Calculated volumes per atom of crystals that contain strontium

The table lists volumes per atom for 14 crystals that contain strontium, calculated with PET-OMat-S in UPET 0.3.1. Unlike the other columns, mean atomic mass is taken from the formula rather than calculated.

| crystal | structure | volume per atom (Å³) | mean atomic mass (u) |
|---|---|---|---|
| SrBiSbO6 | P312 | 15.910 | 57 |
| SrTi2GeO6 | P4/mmm | 12.008 | 35 |
| SrNbO3 | I4/mcm | 13.558 | 46 |
| SrCo2SeC | I4mm | 15.501 | 59 |
| Sr2Ti3PbO9 | P4/mmm | 12.347 | 45 |
| Sr2ZrMnO6 | P4/mmm | 13.011 | 42 |
| SrAlPt | P-6m2 | 25.060 | 103 |
| Sr2MoPbO6 | Fm-3m | 15.974 | 57 |
| SrMn2P2 | P-3m1 | 18.200 | 52 |
| Sr3Ti2O7 | I4/mmm | 13.255 | 39 |
| SrIrAs | P6_3/mmc | 23.892 | 118 |
| SrC2 | I4/mmm | 19.249 | 37 |
| SrGaNO2 | P4/mmm | 12.879 | 41 |
| Sr2ScVO6 | P4/mmm | 12.836 | 37 |

The volume per atom is mostly larger where the mean atomic mass is higher. Compare SrNbO3 with SrC2. With 46 u, SrNbO3 has the higher mean atomic mass (against 37 u), yet its volume per atom of 13.558 Å³ is smaller than the 19.249 Å³ of SrC2. The 9 crystals that contain oxygen have a mean volume per atom of 13.531 Å³. The others average 20.380 Å³. The volume per atom is largest for SrAlPt, at 25.060 Å³, and smallest for SrTi2GeO6, at 12.008 Å³.